This brief records the minimum direct gap and electron affinity calculated for 10 films that contain sulfur. All values came from HSE06 calculations run in VASP 6.6.1. The crystal structures had been relaxed with PBEsol before these calculations.

| crystal | crystal structure | film | minimum direct gap (eV) | electron affinity (eV) |
|---|---|---|---|---|
| Sb4Te3S3(010) | Cm | 8.2 Å | 1.57 | 3.94 |
| Rb3Tl2AuS3(100) | – | 10 Å, Tl at the surface | 1.07 | 4.27 |
| Sn2PbS3(11-20) | P-3m1 | 4.1 Å | 2.21 | 3.14 |
| ZnCdSeS(11-20) | R3m | 8.1 Å | 2.85 | 3.64 |
| ZnHgSeS(11-20) | P3m1 | 4.0 Å | 3.08 | 3.43 |
| CdHgSeS(11-20) | R3m | 8.5 Å | 1.91 | 4.26 |
| Sc2GeS4(100) | I-4m2 | 5.2 Å | 2.64 | 3.51 |
| Zn3Cd2Se2S3(11-20) | R3m | 6.0 Å | 3.17 | 3.43 |
| AlAgSeS(010) | Cc | 12.2 Å | 2.85 | 3.72 |
| TiSnS4(110) | Imma | 10.0 Å | 1.69 | 5.07 |

In general, the minimum direct gap was smaller where the electron affinity was larger. ZnCdSeS(11-20) and Sn2PbS3(11-20) went against this tendency. ZnCdSeS(11-20) had the larger electron affinity (3.64 eV against 3.14 eV), yet its minimum direct gap (2.85 eV) was larger than that of Sn2PbS3(11-20) (2.21 eV). Averaged over the 3 crystals that contain zinc, the electron affinity was 3.50 eV, against 3.99 eV for the rest. Across the table, the electron affinity ranged from 3.14 eV for Sn2PbS3(11-20) to 5.07 eV for TiSnS4(110).